# Crystals that contain tantalum: calculated cohesive energies

For this part of the work we calculated the cohesive energies of 6 crystals that contain tantalum, using r2SCAN as implemented in the unnamed code, and the results are collected in the table below. Unlike the other columns, the mean atomic mass was not calculated but taken from the formula of each crystal.

```
crystal,structure,mean atomic mass (u),cohesive energy (eV/atom)
Ta2O5,C2/m,63.1,7.2
Ta2H,C222,121.0,6.3
BaTaO3,Pm-3m,73.3,6.8
TaN,Fm-3m,97.5,7.3
Ta2O5,Cmmm,63.1,7.4
Ta2O5,Pmmn,63.1,7.4
```

Looking across the table, the cohesive energy and the mean atomic mass mostly move in opposite directions, so that a higher cohesive energy usually comes with a lower mean atomic mass. Against this trend, TaN combines a higher cohesive energy than Ta2O5 (C2/m) (7.3 eV/atom versus 7.2 eV/atom) with a mean atomic mass that is higher (97.5 u versus 63.1 u).